The table lists 15 crystals of three elements. For each, it gives the Debye temperature and elastic constant C11. All values were calculated with SevenNet-l3i5 in SevenNet 0.13.0.

| crystal | structure | elastic Debye temperature (K) | C11 (GPa) |
|---|---|---|---|
| Co2NiAg | I4/mmm | 379.2 | 236.15 |
| TaNbN | P3m1 | 383.1 | 374.91 |
| VCd2Ge | P4/mmm | 144.7 | 87.92 |
| VRuSi | half-Heusler | 359.6 | 266.21 |
| CsNbO3 | P4mm | 310.0 | 142.28 |
| Ba3HfO5 | I4/mcm | 262.6 | 90.68 |
| AlCoCu | half-Heusler | 241.9 | 146.39 |
| TiTaC2 | P4/mmm | 658.2 | 529.77 |
| GaInSe2 | P4/mmm | 215.7 | 72.57 |
| ZrCrN2 | P-6 | 379.9 | 324.99 |
| CdPbO3 | R32 | 286.4 | 181.51 |
| ScGaN2 | P3m1 | 473.6 | 243.03 |
| Zn2TeSe | P-4m2 | 221.2 | 84.39 |
| Ga4InAs5 | I-4m2 | 266.0 | 98.53 |
| ScCuTe2 | P3m1 | 194.3 | 85.34 |

The elastic constant C11 and the Debye temperature tend to rise together. A higher elastic constant C11 usually comes with a higher Debye temperature. Some crystals may not follow. VCd2Ge and GaInSe2 break this trend. VCd2Ge has the higher elastic constant C11 of the two, 87.92 GPa against 72.57 GPa. Yet its Debye temperature is lower: 144.7 K against 215.7 K.

AlCoCu and Ga4InAs5 likewise go against the tendency. The elastic constant C11 of AlCoCu is 146.39 GPa, and that of Ga4InAs5 is 98.53 GPa. The higher elastic constant C11 belongs to AlCoCu. Even so, AlCoCu has the lower Debye temperature. Its value is 241.9 K, compared with 266.0 K for Ga4InAs5. TiTaC2 has the highest Debye temperature in the table, at 658.2 K. VCd2Ge has the lowest, at 144.7 K.